The table lists the volume per atom, maximum zone-centre phonon frequency without LO shift and bulk modulus of 11 crystals of three elements. All values come from calculations with PBE in the unnamed code.

| crystal | volume per atom (Å³) | max. phonon at Γ, no LO shift (cm⁻¹) | bulk modulus (GPa) |
|---|---|---|---|
| CsSe2O6 (Fd-3m) | 13.68 | 509.14 | 109 |
| CsGaF4 (I-4m2) | 21.83 | 588.54 | 12 |
| LuB3O6 (C2) | 12.63 | 1473.34 | 72 |
| Al4Ni3Pt (Pm) | 13.05 | 375.37 | 154 |
| MgZnO2 (Pmn2_1) | 12.25 | 599.28 | 121 |
| VSiC2 (P3m1) | 11.03 | 786.81 | 205 |
| Y3ScRh4 (Im-3m) | 19.40 | 199.19 | 115 |
| Cd2Bi2O7 (C2/m) | 17.49 | 680.09 | 59 |
| CuAu3Sn4 (P-3m1) | 22.64 | 196.95 | 75 |
| Sc4Ti3O12 (R-3) | 10.89 | 736.59 | 182 |
| YSc2N3 (C2/m) | 12.59 | 599.23 | 181 |

The table places LuB3O6 at the top in maximum zone-centre phonon frequency without LO shift with 1473.34 cm⁻¹ and CuAu3Sn4 at the bottom with 196.95 cm⁻¹. As a rule, the maximum zone-centre phonon frequency without LO shift is lower where the volume per atom is larger, with some exceptions.

CsGaF4 runs against this trend. Its volume per atom is larger than that of Al4Ni3Pt (21.83 Å³ against 13.05 Å³), yet its maximum zone-centre phonon frequency without LO shift is higher (588.54 cm⁻¹ against 375.37 cm⁻¹). The volume per atom hardly differs between LuB3O6 and YSc2N3, at 12.63 Å³ and 12.59 Å³, while the maximum zone-centre phonon frequency without LO shift differs clearly, at 1473.34 cm⁻¹ and 599.23 cm⁻¹.